# Table of density and mean nearest-neighbour distance: elemental crystals

Each row below is one of 7 elemental crystals, with its density and mean nearest-neighbour distance as calculated by GPAW 26.7.0 using r2SCAN+D3(BJ).

```
crystal	structure	density (g/cm³)	mean nearest-neighbour distance (Å)
Cu	fcc	9.34	2.5190
In	fcc	7.45	3.3082
As	bcc	6.81	2.8736
S	P3_121	2.16	2.0724
S	C222_1	2.16	1.9853
Be	hcp	1.92	2.2011
P	Pa-3	1.49	1.9016
```

There is a general trend in the table for the density to be higher where the mean nearest-neighbour distance is larger. An example that goes the other way: the mean nearest-neighbour distance of Be (2.2011 Å) is larger than that of S (C222_1) (1.9853 Å), and still Be has a lower density, 1.92 g/cm³ compared with 2.16 g/cm³. At the upper end of the density range is Cu, with 9.34 g/cm³. At the lower end is P, with 1.49 g/cm³.